### Density of states near the Fermi level and maximum atomic spin moment for a set of point defects in crystals that contain tungsten

For this part of the work we calculated the density of states near the Fermi level and maximum atomic spin moment of 7 point defects in crystals that contain tungsten, using r2SCAN as implemented in the unnamed plane-wave code, and the results are collected in the table below.

| crystal | crystal structure | defect | DOS within 0.4 eV of the Fermi level (states/eV per atom) | max. spin moment of an atom (μB) |
|---|---|---|---|---|
| Co3W | P6_3/mmc | Cu-doped, cell of 24 atoms | 0.6 | 0.98 |
| NbCrWN3 | P3m1 | 25% Sb | 0.3 | 2.32 |
| Ni3W4 | Fmm2 | 12.5% Mn | 0.8 | 2.97 |
| WMo | C2/m | Mn-doped, cell of 24 atoms | 0.5 | 3.28 |
| Ti3Al8W | Amm2 | Mn-doped, cell of 36 atoms | 0.5 | 3.34 |
| WN | WC type | Mn-doped, cell of 36 atoms | 0.5 | 3.65 |
| Pt2WMo | Pmm2 | Mn-doped, cell of 32 atoms | 0.6 | 3.81 |

The largest maximum atomic spin moment in the table belongs to Mn-doped Pt2WMo (3.81 μB), and the smallest to Cu-doped Co3W (0.98 μB). We see no clear relation between the maximum atomic spin moment and the density of states near the Fermi level in this table.